The table below lists the density of states near the Fermi level and net spin moment per atom of 11 crystals of space group P4/mmm. All values were calculated with PBE in SIESTA 5.4.2. All structures were taken from an earlier relaxation with PBEsol.

| crystal | DOS within 0.2 eV of the Fermi level (states/eV per atom) | net moment per atom (μB) |
|---|---|---|
| La2ZrCoO6 | 0.110 | 0.1 |
| Ba2RuPbO6 | 0.189 | 0.3 |
| Ca2VMnO6 | 0.213 | 0.3 |
| La2MnSiO6 | 0.228 | 0.3 |
| Sr2FeCoO6 | 0.351 | 0.6 |
| ScFe2BiO6 | 0.528 | 0.5 |
| Sr2MnCoO6 | 0.567 | 0.5 |
| Ca2MnCoO6 | 0.569 | 0.5 |
| Ca2MnCuO6 | 0.650 | 0.2 |
| Mn6AlCuC2 | 0.699 | 1.1 |
| Fe2Ni5Pt | 0.740 | 1.2 |

Of all entries, Fe2Ni5Pt shows the largest net spin moment per atom, at 1.2 μB, while La2ZrCoO6 shows the smallest net spin moment per atom, at 0.1 μB. Looking down the table, one sees that the net spin moment per atom mostly follows the density of states near the Fermi level: crystals with a higher density of states near the Fermi level usually have a larger net spin moment per atom. Ca2MnCuO6 is an exception to this trend: its density of states near the Fermi level is higher than that of Sr2FeCoO6 (0.650 states/eV per atom against 0.351 states/eV per atom), yet its net spin moment per atom is smaller (0.2 μB against 0.6 μB). The mean net spin moment per atom is 0.8 μB for the 3 crystals that contain iron and 0.4 μB for all other entries.